The table below lists the minimum direct gaps of 7 crystals of space group Pm, calculated with PBE0@PBE in GPAW. The structures used here come from an earlier relaxation with PBE, not with the method of the present calculations. The mean atomic mass follows from the formula of each crystal, so it is not a calculated result.

```
crystal    minimum direct gap (eV)  mean atomic mass (u)
Ta3NbO10                       5.0                 56.84
GeSn5N8                        1.8                 55.59
Na2SbH2I                       2.2                 49.44
Na2SbH2Br                      2.2                 41.61
MgZn3O4                        3.7                 35.56
Na2SbH2Cl                      2.1                 34.20
GaAl3N4                        5.4                 25.84
```

The largest minimum direct gap in the table belongs to GaAl3N4 and the smallest minimum direct gap to GeSn5N8. If you sort the crystals by mean atomic mass, the minimum direct gap column shows no clear pattern. If you split the table into the 3 crystals that contain sodium and the rest, the mean minimum direct gap is 2.2 eV for the first group and 4.0 eV for the second.